Table of minimum direct gap and mean nearest-neighbour distance for crystals of 5 elements

For 11 crystals of 5 elements, the minimum direct gap and mean nearest-neighbour distance were computed with LDA, using SIESTA 5.4.2. The results are given in the table. No calculation was needed for the mean atomic mass, since it follows from the formula.

| crystal | minimum direct gap (eV) | mean nearest-neighbour distance (Å) | mean atomic mass (u) |
|---|---|---|---|
| KBaZrNbO6 (F-43m) | 2.21 | 2.1701 | 45.7 |
| NaIn2CuTe2Se2 (C2) | 0.35 | 2.5473 | 91.2 |
| Cd2Pb2TeSeS2 (Amm2) | 0.79 | 2.6539 | 113.7 |
| CsRbInAgCl6 (F-43m) | 0.62 | 2.7284 | 65.4 |
| NaLiTa2Ge2O10 (C2) | 3.29 | 1.8521 | 43.6 |
| Zn2Cd2TeSeS2 (Amm2) | 0.68 | 2.4322 | 78.3 |
| Mg3Zn3TeSe3S2 (P31m) | 1.81 | 2.4198 | 58.1 |
| Mg2Cd2TeSeS2 (Amm2) | 1.12 | 2.5183 | 68.0 |
| Ti2Tl2AsPSe10 (Cm) | 0.52 | 2.4475 | 87.5 |
| Na6Cr2BrClO8 (P4mm) | 2.79 | 2.0043 | 27.0 |
| Na2MgSnSe3S (Cm) | 1.01 | 2.5411 | 57.2 |

The minimum direct gap and the mean atomic mass tend to move in opposite directions here: a larger minimum direct gap usually comes with a lower mean atomic mass. Cd2Pb2TeSeS2 and CsRbInAgCl6 go against this trend. Cd2Pb2TeSeS2 has the larger minimum direct gap of the two (0.79 eV against 0.62 eV), yet its mean atomic mass (113.7 u) is higher than that of CsRbInAgCl6 (65.4 u). Averaged over the 3 crystals that contain oxygen, the minimum direct gap is 2.76 eV. For the remaining crystals the mean is 0.86 eV.